I calculated the maximum shift of a host atom, outward shift of the neighbours and defect formation energy of 14 lithium vacancies with PET-OMat-S, using UPET 0.3.1, and put the results in the table below.

```
crystal     crystal structure                                                                                       defect  max. shift of a host atom (Å)  mean outward shift of neighbours (Å)  defect formation energy (eV)
Li                        bcc                                                                 Li vacancy, cell of 53 atoms                           0.21                                  −0.2                           0.5
Li4SiGeS6                  Cm                                                   Li vacancy (site 1 of 2), cell of 35 atoms                           0.12                                  −0.1                           3.3
Li3Bi                P6_3/mmc                                                  Li vacancy (11-fold site), cell of 23 atoms                           0.22                                  −0.1                           1.3
Li2Zn2AsP                 R3m        Li vacancy (10-fold site), +1.2% biaxial strain in the (0001) plane, cell of 23 atoms                           0.11                                  −0.1                           1.6
Li2Si                    R-3m                                                  Li vacancy (13-fold site), cell of 23 atoms                           0.16                                   0.0                           0.8
LiAg3                P6_3/mmc                         Li vacancy, +3% biaxial strain in the (0001) plane, cell of 23 atoms                           0.02                                   0.0                           0.8
LiTiO2               I4_1/amd                                                                 Li vacancy, cell of 31 atoms                           0.08                                   0.1                           1.5
LiAlH4                 I4_1/a                                                                 Li vacancy, cell of 59 atoms                           0.16                                   0.1                           1.8
Li4BrCl3                 C2/m  Li vacancy (next to 1 Br and 5 Cl), +3% biaxial strain in the (001) plane, cell of 31 atoms                           0.26                                   0.1                           3.4
LiAlSn2O6                  R3                                                                 Li vacancy, cell of 39 atoms                           0.10                                   0.1                           4.8
BaLi2Ta2O7             I4/mmm                                                                 Li vacancy, cell of 23 atoms                           0.12                                   0.1                           4.4
Li3SbTe4                P-43m                                                                 Li vacancy, cell of 31 atoms                           0.13                                   0.1                           2.4
Li2NbBiO6                  R3                                                   Li vacancy (3-fold site), cell of 39 atoms                           0.18                                   0.1                           4.9
Li8PbO6                   R-3                                                   Li vacancy (3-fold site), cell of 29 atoms                           0.24                                   0.2                           3.7
```

The maximum shift of a host atom tells you little about the outward shift of the neighbours in this table. I don't see a consistent pattern.